## Table of crystals of space group Cmmm that contain silicon with mean nearest-neighbour distance and density

What follows is a table of 13 crystals of space group Cmmm that contain silicon. The mean nearest-neighbour distance and density in it were calculated at the PET-MAD-S 1.6 level with UPET 0.3.1.

| crystal | mean nearest-neighbour distance (Å) | density (g/cm³) |
|---|---|---|
| BaHfInSi2 | 2.750 | 6.722 |
| WMoSi4 | 2.578 | 8.163 |
| ZrSi | 2.739 | 5.376 |
| MoSiGe | 2.610 | 7.703 |
| TiVSi2 | 2.522 | 4.736 |
| TiSiO4 | 1.817 | 4.269 |
| TaSi | 2.573 | 11.043 |
| ZrNbSi2N4 | 2.192 | 5.727 |
| ZrTi2TaSi4 | 2.622 | 6.308 |
| TaW3Si8 | 2.607 | 9.771 |
| TiSi3O8 | 1.788 | 4.277 |
| La3Si7 | 2.842 | 4.622 |
| TaWSi4 | 2.630 | 9.571 |

The highest density in the table belongs to TaSi (11.043 g/cm³). The lowest belongs to TiSiO4 (4.269 g/cm³). Mean nearest-neighbour distance and density don't seem to be connected in any obvious way here.